## Entropy at 298 K and elastic constant C12 of crystals that contain oxygen from calculation

The table below lists the entropy at 298 K and elastic constant C12 of 10 crystals that contain oxygen, all of which were calculated with PET-OMAD-S in UPET.

```
crystal,structure,entropy at 298 K (J/(K·mol of atoms)),C12 (GPa)
K2O,antifluorite,35.7,14.32
Ba2HfO4,I4/mmm,29.5,55.92
InAuO2,P6_3/mmc,27.0,77.81
ZnO,wurtzite,22.9,123.24
SrSb2O6,P-31m,20.4,103.08
ZrO2,P4_2/nmc,18.5,207.00
IrO2,rutile,16.5,275.62
MgO,P4_2/mnm,15.5,94.69
MgTiO3,R-3,15.3,140.59
HfSiO4,I4_1/a,14.3,193.94
```

On the whole, the elastic constant C12 is lower where the entropy at 298 K is higher, even if not every pair of crystals follows this pattern. An exception to the trend appears when ZnO is compared with MgO. The entropy at 298 K of ZnO, 22.9 J/(K·mol of atoms), is higher than that of MgO, 15.5 J/(K·mol of atoms), and still its elastic constant C12 is higher, 123.24 GPa against 94.69 GPa. The elastic constant C12 of IrO2, 275.62 GPa, is the highest in the set, whereas that of K2O, 14.32 GPa, is the lowest.